Crystals that contain palladium and their calculated density of states near the Fermi level, Debye temperature and density

The values in the table come from LDA calculations in GPAW 26.7.0 and give the density of states near the Fermi level, Debye temperature and density of 8 crystals that contain palladium.

| crystal | DOS within 0.2 eV of the Fermi level (states/eV per atom) | elastic Debye temperature (K) | density (g/cm³) |
|---|---|---|---|
| BaPdAs (P-6m2) | 0.7 | 228.5 | 7.136 |
| BaPd2P2 (I4/mmm) | 0.4 | 335.8 | 7.589 |
| PdGe2 (fluorite) | 0.4 | 136.4 | 8.009 |
| Ga2Pd (antifluorite) | 0.4 | 215.5 | 8.203 |
| VPd (P4/mmm) | 0.9 | 477.6 | 9.839 |
| ScPd3 (Cu3Au type) | 0.7 | 372.9 | 10.180 |
| LuPd3 (Cu3Au type) | 0.6 | 312.8 | 13.032 |
| Hg2Pd (P4/mmm) | 0.4 | 179.6 | 13.443 |

The Debye temperature and the density of states near the Fermi level largely go together: a higher Debye temperature usually comes with a higher density of states near the Fermi level. The tendency does not hold for BaPd2P2 and BaPdAs. With 335.8 K against 228.5 K, BaPd2P2 has the higher Debye temperature, yet its density of states near the Fermi level is lower: 0.4 states/eV per atom against 0.7 states/eV per atom. The Debye temperature is highest for VPd, at 477.6 K, and lowest for PdGe2, at 136.4 K.